Calculations with PBEsol in VASP gave the defect formation energy, outward shift of the neighbours, gap between filled and empty levels and maximum shift of a host atom of the 9 point defects in crystals that contain beryllium shown below.

\begin{tabular}{lrrrrrr}
\hline
crystal & crystal structure & defect & defect formation energy (eV) & mean outward shift of neighbours (Å) & gap between filled and empty levels (eV) & max. shift of a host atom (Å) \\
\hline
BeCdSeS & Pmm2 & S vacancy, cell of 31 atoms & 2.588 & 0.52 & 1.9 & 0.64 \\
NaBeSb & P6\_3/mmc & Sb-on-Be antisite, −1.6\% biaxial strain in the (0001) plane, cell of 24 atoms & 1.570 & 0.20 & 0.0 & 0.37 \\
Zn3BeO4 & I-42m & O vacancy, cell of 31 atoms & 3.974 & 0.36 & 1.6 & 0.36 \\
Be5SO4 & R3m & Be vacancy (site 1 of 5), cell of 39 atoms & 3.681 & 0.16 & 0.0 & 0.19 \\
K2Be2AsP & P-6m2 & Be vacancy (next to 3 P), cell of 23 atoms & 2.084 & 0.19 & 0.0 & 0.19 \\
ZnBeSe2 & R3m & Be-on-Zn antisite, cell of 28 atoms & -0.376 & -0.16 & 2.4 & 0.17 \\
Be4TeSe3 & P-43m & Se vacancy, cell of 31 atoms & 4.814 & -0.15 & 1.6 & 0.16 \\
ZnBe3O4 & I-42m & Zn vacancy, +0.5\% biaxial strain in the (001) plane, cell of 31 atoms & 5.107 & 0.12 & 0.3 & 0.13 \\
MgBe2As2 & P-3m1 & Be-on-Mg antisite, cell of 45 atoms & 1.879 & -0.02 & 0.3 & 0.11 \\
\hline
\end{tabular}

Where the outward shift of the neighbours is larger, the maximum shift of a host atom is mostly larger too. The Zn vacancy in ZnBe3O4 and the Be-on-Zn antisite in ZnBeSe2 depart from this. The Zn vacancy in ZnBe3O4 has the larger outward shift of the neighbours (0.12 Å against -0.16 Å), yet its maximum shift of a host atom is smaller (0.13 Å against 0.17 Å).

The defects carry no charge. Atoms removed or added are exchanged with the pure elements.